The table lists outward shift of the neighbours and defect formation energy for 9 point defects in crystals that contain magnesium, calculated with PBEsol in the unnamed code.

| crystal | crystal structure | defect | mean outward shift of neighbours (Å) | defect formation energy (eV) |
|---|---|---|---|---|
| MgFe4GeO8 | F-43m | O vacancy (next to 3 Fe and 1 Mg), cell of 27 atoms | -0.12 | 3.415 |
| Mg3Cd3Te2S4 | Pm | Mg vacancy (site 1 of 3), cell of 23 atoms | -0.09 | 4.451 |
| Ba4Mg2In2Si3Ge | Fmm2 | Ge-on-Mg antisite (next to 1 Ge and 2 Si), cell of 24 atoms | -0.09 | -0.435 |
| Mg2V2O7 | C2/m | O vacancy (4-fold site), cell of 32 atoms | 0.23 | 4.456 |
| MgZnO2 | R-3m | Mg vacancy, cell of 63 atoms | 0.17 | 7.020 |
| Mg2VGaP4 | I-4 | V-on-Mg antisite (site 1 of 2), cell of 32 atoms | -0.21 | 1.348 |
| MgZn6Te2Se5 | R3m | Se vacancy (site 1 of 5), cell of 41 atoms | -0.03 | 3.526 |
| Mg2SiO4 | spinel | Mg-on-Si antisite, cell of 56 atoms | 0.26 | 6.758 |
| MgZnSn2O6 | R3 | Zn-on-Sn antisite (site 2 of 2), cell of 40 atoms | 0.00 | 4.293 |

The Mg-on-Si antisite in Mg2SiO4 has the largest outward shift of the neighbours, at 0.26 Å. The V-on-Mg antisite in Mg2VGaP4 has the smallest, at -0.21 Å. Where the defect formation energy is higher, the outward shift of the neighbours is usually larger too. Compared with the Ge-on-Mg antisite in Ba4Mg2In2Si3Ge, the O vacancy in MgFe4GeO8 has a higher defect formation energy (3.415 eV against -0.435 eV) but a smaller outward shift of the neighbours (-0.12 Å against -0.09 Å), contrary to the tendency. All defects considered are neutral. Their energies are given for atoms exchanged with the pure elements.